Below are 16 crystals that contain sulfur. The bulk modulus and elastic constant C11 in the table come from PET-OMat-S calculations run in UPET.

| crystal | structure | bulk modulus (GPa) | C11 (GPa) |
|---|---|---|---|
| K2S | antifluorite | 19.60 | 33.88 |
| Mg3HgTe3S | P3m1 | 36.85 | 54.79 |
| Hg6TeSeS4 | P3m1 | 42.99 | 61.65 |
| Zn5Cd2Te6S | R3m | 40.10 | 63.75 |
| HgS | P6_3mc | 47.75 | 71.30 |
| GeSnSeS | R3m | 33.96 | 75.69 |
| Na2TaNbS6 | R3 | 35.30 | 75.99 |
| Zn2Cd3TeS4 | I-4m2 | 53.28 | 85.53 |
| Ge2TeS | P4/mmm | 51.78 | 90.94 |
| Zn2CdS3 | P6_3mc | 60.86 | 93.61 |
| GaInS3 | R3c | 67.14 | 117.77 |
| PdS | P4_2/mmc | 95.14 | 127.19 |
| NiS | P4_2/mmc | 109.38 | 166.24 |
| Ga2CS | P3m1 | 76.17 | 196.36 |
| ZrS2 | fluorite | 104.60 | 233.15 |
| Ti4CS | I-4m2 | 122.90 | 292.36 |

The extremes of the elastic constant C11 are Ti4CS at 292.36 GPa and K2S at 33.88 GPa. There is a tendency for the bulk modulus to be higher where the elastic constant C11 is higher. GeSnSeS and Hg6TeSeS4 go against this: the elastic constant C11 of GeSnSeS is higher (75.69 GPa against 61.65 GPa), yet its bulk modulus is lower (33.96 GPa against 42.99 GPa). A further exception is Na2TaNbS6 compared with Zn5Cd2Te6S. Its elastic constant C11 is higher (75.99 GPa vs. 63.75 GPa), while its bulk modulus is lower (35.30 GPa vs. 40.10 GPa). The mean elastic constant C11 is 62.58 GPa among the 3 crystals that contain mercury and 127.11 GPa among the others.